## Worked example: electron affinity, ionisation energy and band gap of films with (110) faces

The table below lists the calculated electron affinity, ionisation energy and band gap of 10 films with (110) faces, obtained with HSEsol in VASP 6.6.1. All geometries come from an earlier relaxation with PBE.

| crystal | crystal structure | film | electron affinity (eV) | ionisation energy (eV) | band gap (eV) |
|---|---|---|---|---|---|
| KI(110) | CsCl type | 9.2 Å | 1.82 | 5.71 | 3.89 |
| CsH(110) | CsCl type | 13.6 Å | 0.75 | 3.47 | 2.72 |
| CdPdO2(110) | Pmna | 7.0 Å | 4.60 | 6.35 | 1.75 |
| NaAgO(110) | half-Heusler | 4.0 Å | 3.71 | 5.72 | 2.01 |
| SiGe(110) | zinc blende | 9.9 Å, H-capped | 3.30 | 4.98 | 1.68 |
| HgTe(110) | zinc blende | 7.1 Å | 4.19 | 5.47 | 1.29 |
| InSb(110) | zinc blende | 9.4 Å | 3.77 | 5.02 | 1.25 |
| CdSe(110) | zinc blende | 11.0 Å | 4.33 | 6.33 | 2.00 |
| GaCuSe2(110) | I-42d | 10.1 Å | 4.11 | 5.98 | 1.87 |
| InN(110) | zinc blende | 3.6 Å | 4.18 | 6.14 | 1.96 |

At the top of the range stands CdPdO2(110), with an ionisation energy of 6.35 eV. At the bottom stands CsH(110), with 3.47 eV. As a rule, though not without exceptions, a higher ionisation energy goes together with a larger electron affinity in this table. KI(110) runs against this trend. Its ionisation energy is higher than that of InSb(110) (5.71 eV against 5.02 eV), yet its electron affinity is smaller (1.82 eV against 3.77 eV). Both KI(110) and NaAgO(110) have close values of ionisation energy (5.71 eV and 5.72 eV), yet KI(110) has an electron affinity of 1.82 eV and NaAgO(110) one of 3.71 eV.